Maximum shift of a host atom and outward shift of the neighbours for a set of gallium vacancies in crystals that contain phosphorus

This table holds 14 gallium vacancies in crystals that contain phosphorus. For each one it gives the maximum shift of a host atom and outward shift of the neighbours, as calculated with MACE-MPA-0 in MACE 0.3.16.

```
crystal      crystal structure                                                               defect  max. shift of a host atom (Å)  mean outward shift of neighbours (Å)
Ga2In3As3P2                R3m                  Ga vacancy (next to 1 As and 3 P), cell of 29 atoms                           2.19                                -0.567
Ga3SbAsP                  P3m1                  Ga vacancy (next to 3 P and 1 Sb), cell of 23 atoms                           2.18                                -0.514
AlGaAsP                   Pmm2                                         Ga vacancy, cell of 31 atoms                           0.43                                -0.222
GaIn2As2P                   Cm                          Ga vacancy (next to 4 As), cell of 23 atoms                           0.34                                -0.228
AlGa5P2N4                 P3m1                           Ga vacancy (site 2 of 5), cell of 35 atoms                           0.29                                 0.242
GaIn3Sb3P                 Pmm2                                         Ga vacancy, cell of 31 atoms                           0.29                                -0.261
GaInBP3                   P3m1                                         Ga vacancy, cell of 23 atoms                           0.22                                -0.215
ScAl2GaP4               P4/mmm  Ga vacancy, +3% biaxial strain in the (001) plane, cell of 31 atoms                           0.20                                 0.124
Al3GaAsP3                 Pmm2                                         Ga vacancy, cell of 31 atoms                           0.15                                -0.130
Al3Ga2P5                    Cm                           Ga vacancy (site 1 of 2), cell of 29 atoms                           0.14                                -0.123
Ga3InP4                  P-43m                                         Ga vacancy, cell of 31 atoms                           0.13                                -0.124
AlGa2P3                   Imm2                                         Ga vacancy, cell of 29 atoms                           0.13                                -0.127
Al5Ga3AsP7                 R3m                           Ga vacancy (site 2 of 3), cell of 47 atoms                           0.13                                -0.126
Ga7As3P4                    R3                           Ga vacancy (site 3 of 3), cell of 41 atoms                           0.10                                -0.096
```

The Ga vacancy in AlGa5P2N4 has the largest outward shift of the neighbours in the table, 0.242 Å. The Ga vacancy in Ga2In3As3P2 has the smallest, -0.567 Å. The outward shift of the neighbours and the maximum shift of a host atom tend to move in opposite ways. A larger outward shift of the neighbours usually comes with a smaller maximum shift of a host atom. Among the departures from this tendency is the Ga vacancy in AlGa5P2N4. Its outward shift of the neighbours of 0.242 Å exceeds the -0.127 Å of the Ga vacancy in AlGa2P3, whereas its maximum shift of a host atom (0.29 Å) is larger than the 0.13 Å found for the Ga vacancy in AlGa2P3. The outward shift of the neighbours averages -0.052 Å over the 7 crystals that contain aluminium. Over the other crystals it averages -0.286 Å.